## Calculated values of net spin moments per atom for crystals that contain manganese

The following table collects the calculated net spin moments per atom of 6 crystals that contain manganese. The calculations were carried out in the unnamed plane-wave code at the PBEsol level. Structural relaxation preceded the calculations and was carried out with PBE. The mean atomic mass given in the table is not a result of the calculations but follows directly from the chemical formula.

```
crystal,structure,mean atomic mass (u),net moment per atom (μB)
Mn4Fe3Co4Ni4Cu,I4mm,58,1.952
Mn2FeCo2Ni2Cu,P4mm,58,1.640
MnCo2Pd,P4mm,70,1.855
MnRu3,P4/mmm,90,0.000
MnFeNiPt,Pmm2,91,0.000
CaMnBiAs,I4/mmm,95,0.000
```

The 3 crystals that contain cobalt have a mean net spin moment per atom of 1.816 μB. For the remaining crystals the mean is 0.000 μB. A higher mean atomic mass goes, as a rule, with a smaller net spin moment per atom. An exception is MnCo2Pd compared with Mn2FeCo2Ni2Cu. Although MnCo2Pd has the higher mean atomic mass, 70 u against 58 u, its net spin moment per atom of 1.855 μB is larger than the 1.640 μB of Mn2FeCo2Ni2Cu.

Not all of these crystals are necessarily accessible in practice. Calculations of this kind do not settle the question, and some of the crystals exist only on paper.